For 6 point defects in crystals that contain magnesium, I calculated the defect formation energy and maximum gap near the Fermi level with PBE in Quantum ESPRESSO, and the results are in the table below.

| crystal | crystal structure | defect | defect formation energy (eV) | max. gap near the Fermi level (eV) |
|---|---|---|---|---|
| MgBe3O4 | Cm | Be vacancy (site 3 of 3), cell of 31 atoms | 7.6 | 4.3 |
| Mg2ZnO3 | P-3m1 | O vacancy (next to 3 Mg and 3 Zn), +1.2% biaxial strain in the (0001) plane, cell of 23 atoms | 5.0 | 2.0 |
| MgZnH4O4 | – | O vacancy (3-fold site), sheet, cell of 19 atoms | 3.7 | 2.6 |
| MgCdS2 | P3m1 | Mg-on-Cd antisite, cell of 36 atoms | -1.6 | 2.0 |
| MgZn5O6 | P3m1 | Mg-on-Zn antisite (site 5 of 5), cell of 36 atoms | -2.4 | 1.1 |
| MgCdTe2 | R3m | Mg-on-Cd antisite, cell of 28 atoms | -0.9 | 1.4 |

- In terms of maximum gap near the Fermi level, the range runs from 1.1 eV for the Mg-on-Zn antisite in MgZn5O6 up to 4.3 eV for the Be vacancy in MgBe3O4.
- Crystals with a higher defect formation energy mostly have a larger maximum gap near the Fermi level as well, though not in every case.
- The O vacancy in Mg2ZnO3 doesn't follow this. Its defect formation energy is higher than that of the O vacancy in MgZnH4O4 (5.0 eV against 3.7 eV), yet its maximum gap near the Fermi level, 2.0 eV, is smaller than the 2.6 eV of the O vacancy in MgZnH4O4.

For the defects, I assumed neutral charge, with energies given for exchange of atoms with the pure elements.